For 12 crystals that contain silicon we list here the formation energy and mean nearest-neighbour distance, which were obtained from calculations with r2SCAN, carried out in the unnamed plane-wave code. Unlike the other columns, the mean atomic mass requires no calculation of this kind, since it is fixed by the formula alone.

| crystal | structure | mean atomic mass (u) | formation energy (eV/atom) | mean nearest-neighbour distance (Å) |
|---|---|---|---|---|
| PtIrSi2 | Pmc2_1 | 110.87 | -0.777 | 2.402 |
| Pd3PtSi4 | Pm | 78.34 | -0.564 | 2.429 |
| SiSn | wurtzite | 73.40 | 0.161 | 2.601 |
| YRh2Si2 | I4/mmm | 70.18 | -1.202 | 2.529 |
| NiIr2RuSi8 | Pmmm | 64.07 | -0.430 | 2.383 |
| ZrHfSiN3 | I4mm | 56.64 | -1.144 | 2.005 |
| SiGe | P6_3mc | 50.36 | 0.019 | 2.397 |
| SiGe3C2 | P6_3/mmc | 45.00 | 0.999 | 2.232 |
| CuSi2 | I4/mcm | 39.91 | 0.394 | 2.429 |
| Si2GeC | R3m | 35.20 | 0.338 | 2.036 |
| SiGeO4 | I-4 | 27.45 | -2.370 | 1.640 |
| Si3GeO8 | P-4m2 | 23.74 | -2.646 | 1.611 |

The mean nearest-neighbour distances range from 1.611 Å for Si3GeO8 up to 2.601 Å for SiSn. A tendency can be seen between the two properties, in that a larger mean nearest-neighbour distance usually comes with a higher mean atomic mass. The tendency does not hold everywhere. Compared with NiIr2RuSi8, CuSi2 has the larger mean nearest-neighbour distance (2.429 Å against 2.383 Å) but a mean atomic mass that is lower, 39.91 u against 64.07 u. Although the mean nearest-neighbour distance of PtIrSi2 (2.402 Å) is close to that of SiGe (2.397 Å), the two are clearly apart in mean atomic mass, with 110.87 u against 50.36 u.